Calculated minimum optical phonon frequency, transverse speed of sound, Poisson's ratio and maximum zone-centre phonon frequency without LO shift for crystals of space group Pm that contain silicon

The table lists the minimum optical phonon frequency, transverse speed of sound, Poisson's ratio and maximum zone-centre phonon frequency without LO shift of 7 crystals of space group Pm that contain silicon, calculated with PET-OMAD-S in UPET 0.3.1.

```
crystal     min. optical phonon at Γ (cm⁻¹)  transverse speed of sound (km/s)  Poisson's ratio  max. phonon at Γ, no LO shift (cm⁻¹)
Pt8Si5Ge3                              22.1                              2.13           0.3493                                 389.7
Zr3Si2GeN8                             54.7                              2.79           0.3481                                 926.8
TiPt3Si4                               64.8                              2.37           0.3475                                 405.3
Ti3VSi3Ge                              68.0                              3.15           0.3274                                 405.1
ZrTa3Si4                              115.3                              3.03           0.2763                                 430.3
Si5PbN8                                71.8                              4.41           0.2631                                 988.8
HfTi2MoSi8                            119.0                              3.85           0.2504                                 444.3
```

At 0.3493, the Poisson's ratio of Pt8Si5Ge3 is the highest in the table. That of HfTi2MoSi8, at 0.2504, is the lowest. In most cases, a crystal with a higher Poisson's ratio has a lower minimum optical phonon frequency. ZrTa3Si4 runs against this: its Poisson's ratio is higher than that of Si5PbN8 (0.2763 against 0.2631), yet its minimum optical phonon frequency is higher (115.3 cm⁻¹ against 71.8 cm⁻¹).